## Volume per atom, minimum optical phonon frequency and maximum zone-centre phonon frequency without LO shift for a set of crystals of space group P-1

The 13 crystals of space group P-1 in the table are listed with their volume per atom, minimum optical phonon frequency and maximum zone-centre phonon frequency without LO shift. These were obtained from calculations with PET-MAD-S 1.6+D3(BJ) in UPET. The mean atomic mass is not a calculated result. It follows from the formula.

```
crystal	volume per atom (Å³)	mean atomic mass (u)	min. optical phonon at Γ (cm⁻¹)	max. phonon at Γ, no LO shift (cm⁻¹)
Re3S4Cl	20.3	90.29	61	388.8
H5C9SClO	11.2	11.57	51	3199.2
H6C14SN2OF2	11.3	11.09	46	3193.4
Bi6Te3Se4S2	30.1	134.45	42	223.6
HgH4C3NF2	9.9	26.61	40	3196.2
H25C23NO4	9.3	7.16	39	3264.6
H2C11OF4	10.7	12.56	36	3198.5
H2C6S2I2O	17.2	31.38	34	3170.0
H15C14SO	9.4	7.46	31	3171.7
SnAs2H22C16Br6F2	13.7	20.41	28	3197.5
HgH4C3I2N	17.7	46.22	20	3146.2
H6Se4C13	13.9	20.79	19	3223.0
P2S3	22.8	31.63	17	475.7
```

Sorting by the volume per atom does not give any clear pattern in the minimum optical phonon frequency. The minimum optical phonon frequency ranges from 17 cm⁻¹ for P2S3 to 61 cm⁻¹ for Re3S4Cl.